Results for crystals that contain vanadium: density of states near the Fermi level, Fermi velocity and formation energy

Using PBEsol in VASP, we calculate the density of states near the Fermi level, Fermi velocity and formation energy for each of 11 crystals that contain vanadium. The table shows the values.

\begin{tabular}{lrrrr}
\hline
crystal & structure & DOS within 0.2 eV of the Fermi level (states/eV per atom) & mean Fermi velocity (×10⁵ m/s) & formation energy (eV/atom) \\
\hline
NbVC2 & P4/mmm & 0.506 & 5.15 & -0.50 \\
Nb2VRe & P2/m & 0.750 & 5.09 & -0.14 \\
TaVGe2 & Pmm2 & 0.523 & 4.39 & -0.21 \\
VB & Cmcm & 0.297 & 3.99 & -0.91 \\
HfVSi2 & Pmmm & 0.704 & 3.90 & -0.39 \\
NbVSi2 & R-3m & 0.817 & 3.80 & -0.16 \\
Hf2VCo & P4/mmm & 1.121 & 2.97 & -0.15 \\
ScVAl2 & Pmmm & 0.832 & 2.75 & -0.26 \\
V2Ga & I4/mmm & 0.905 & 2.69 & -0.23 \\
VSnH & P-6m2 & 0.780 & 2.65 & -0.07 \\
NaVS2 & R3m & 1.047 & 0.84 & -1.03 \\
\hline
\end{tabular}

As a tendency, the table pairs a higher Fermi velocity with a lower density of states near the Fermi level. The tendency does not hold for Hf2VCo and VSnH. Although Hf2VCo has the higher Fermi velocity of the two, 2.97 ×10⁵ m/s against 2.65 ×10⁵ m/s, its density of states near the Fermi level of 1.121 states/eV per atom is higher than the 0.780 states/eV per atom of VSnH. The density of states near the Fermi level is highest for Hf2VCo, at 1.121 states/eV per atom, and lowest for VB, at 0.297 states/eV per atom.